### A survey of volume per atom and density of states near the Fermi level in crystals of space group Pm

For 9 crystals of space group Pm we collect here the volume per atom and density of states near the Fermi level, obtained from calculations with PBE in VASP. It should be kept in mind that the mean atomic mass follows from the formula alone and is not a computed result.

| crystal | volume per atom (Å³) | DOS within 0.2 eV of the Fermi level (states/eV per atom) | mean atomic mass (u) |
|---|---|---|---|
| TiNiIr2Si4 | 14.22 | 0.561 | 75.42 |
| Ni3Pd2PtSi2 | 12.95 | 0.494 | 80.02 |
| Nb2Ni2Si3Ge | 14.46 | 0.458 | 57.51 |
| Co3PdSi2Ge2 | 13.32 | 0.422 | 60.58 |
| Cu2AgPd3Sn2 | 16.36 | 0.382 | 98.96 |
| In3Ag3SnSb | 24.78 | 0.367 | 113.57 |
| Pd2Pt2SiGe3 | 16.39 | 0.283 | 106.12 |
| PdPtIr2Si4 | 14.81 | 0.154 | 99.78 |
| Mg4AuBi2Sb3 | 30.94 | 0.090 | 107.74 |

As a rule, crystals with a higher mean atomic mass also tend to have a larger volume per atom, though the tendency is not strict. Compare Ni3Pd2PtSi2 with Nb2Ni2Si3Ge. Although Ni3Pd2PtSi2 has the higher mean atomic mass (80.02 u versus 57.51 u), its volume per atom of 12.95 Å³ is smaller than that of Nb2Ni2Si3Ge, which is 14.46 Å³. For the 6 crystals that contain silicon, the volume per atom averages 14.36 Å³. The other crystals in the table average 24.03 Å³.